This page collects calculated defect formation energy, outward shift of the neighbours and maximum shift of a host atom for 12 magnesium vacancies. The calculations used SevenNet-l3i5 as implemented in SevenNet.

```
crystal     crystal structure                                                defect  defect formation energy (eV)  mean outward shift of neighbours (Å)  max. shift of a host atom (Å)
Mg5Pb                     R32  Mg vacancy (next to 9 Mg and 3 Pb), cell of 23 atoms                           0.4                                 -0.03                            0.1
Mg3ZnO4                  Cmmm            Mg vacancy (site 1 of 2), cell of 31 atoms                           7.1                                  0.13                            0.1
Mg2ZnO3                  C2/m            Mg vacancy (site 1 of 2), cell of 23 atoms                           7.3                                  0.13                            0.1
MgCdSn2O6                  R3                          Mg vacancy, cell of 39 atoms                           7.8                                  0.12                            0.2
MgTe                   P6_422                          Mg vacancy, cell of 23 atoms                           2.0                                 -0.07                            0.2
MgSiO3                   C2/m                          Mg vacancy, cell of 29 atoms                           7.4                                  0.02                            0.2
CaMgO2                   R-3m                          Mg vacancy, cell of 27 atoms                           7.6                                  0.21                            0.2
Mg3P2                   P-3m1            Mg vacancy (6-fold site), cell of 29 atoms                           1.6                                  0.15                            0.2
Mg5ZnO6                  Amm2            Mg vacancy (site 2 of 5), cell of 47 atoms                           7.4                                  0.19                            0.2
CsMgCl3              P6_3/mmc                          Mg vacancy, cell of 29 atoms                           6.4                                  0.33                            0.3
Mg3Zn2CdO6               P3m1            Mg vacancy (site 2 of 3), cell of 35 atoms                           8.0                                  0.30                            0.3
MgZnO2                     C2            Mg vacancy (site 2 of 3), cell of 35 atoms                           7.8                                  0.26                            0.4
```

Of all entries, the Mg vacancy in CsMgCl3 reaches the largest outward shift of the neighbours with 0.33 Å, while the Mg vacancy in MgTe stays at -0.07 Å, the smallest value listed. Sorting by outward shift of the neighbours roughly sorts by maximum shift of a host atom too: a larger outward shift of the neighbours mostly goes with a larger maximum shift of a host atom. An exception appears with the Mg vacancy in Mg3ZnO4, whose outward shift of the neighbours of 0.13 Å exceeds that of the Mg vacancy in MgTe (-0.07 Å). Its maximum shift of a host atom, 0.1 Å, is nevertheless smaller than that of the Mg vacancy in MgTe, 0.2 Å. A further case is the Mg vacancy in Mg2ZnO3 against the Mg vacancy in MgSiO3: outward shift of the neighbours of 0.13 Å for the Mg vacancy in Mg2ZnO3 and 0.02 Å for the Mg vacancy in MgSiO3, so the Mg vacancy in Mg2ZnO3 has the larger outward shift of the neighbours, whereas the maximum shift of a host atom of the Mg vacancy in Mg2ZnO3 is smaller (0.1 Å against 0.2 Å). Energies of the neutral defects here are computed for atoms taken from or given to the pure elements.